Below are lattice parameter b and band gap for 9 crystals of space group Pmmm that contain oxygen. All numbers come from our own PBE calculations in CP2K.

```json
[
  {"crystal": "W3SO12", "b (Å)": 5.16, "band gap (eV)": 0.00},
  {"crystal": "CrW3O12", "b (Å)": 5.31, "band gap (eV)": 0.00},
  {"crystal": "Ge3SnO8", "b (Å)": 6.48, "band gap (eV)": 0.43},
  {"crystal": "Zr2SiGeO8", "b (Å)": 6.58, "band gap (eV)": 1.07},
  {"crystal": "W2SiGeO8", "b (Å)": 6.60, "band gap (eV)": 0.00},
  {"crystal": "IrWO4", "b (Å)": 6.65, "band gap (eV)": 0.00},
  {"crystal": "ZrHfTi2O8", "b (Å)": 6.72, "band gap (eV)": 1.79},
  {"crystal": "RuWO4", "b (Å)": 6.85, "band gap (eV)": 0.00},
  {"crystal": "NbWO4", "b (Å)": 7.03, "band gap (eV)": 0.00}
]
```

NbWO4 has the largest lattice parameter b in the table, at 7.03 Å, and W3SO12 the smallest, at 5.16 Å. We find no clear link between the lattice parameter b and the band gap for these crystals. Zr2SiGeO8 matches W2SiGeO8 closely in lattice parameter b (6.58 Å against 6.60 Å) but not in band gap, where it has 1.07 eV against 0.00 eV.